For 9 crystals of space group P4/nmm, the minimum direct gaps were calculated with PBE0, using VASP, and the results are collected in the following table. The geometries were taken from an earlier relaxation carried out with PBEsol. The mean atomic mass is included for reference. It is fixed by the formula and does not come from the calculations.

```
crystal  mean atomic mass (u)  minimum direct gap (eV)
BaSrF4                  50.16                      9.7
SrCdF4                  46.00                      6.9
BaBrF                   78.74                      6.8
LaClO                   63.45                      6.4
BaIF                    94.41                      5.6
PbClF                   87.22                      5.4
LiAgSe                  64.59                      2.6
RbMnSb                  87.39                      2.4
BaAuTeF                120.22                      2.2
```

On the whole, a higher mean atomic mass is accompanied by a smaller minimum direct gap, though some exceptions occur. The trend does not hold for BaIF and LiAgSe: although BaIF has the higher mean atomic mass of the two (94.41 u against 64.59 u), its minimum direct gap of 5.6 eV is larger than the 2.6 eV of LiAgSe.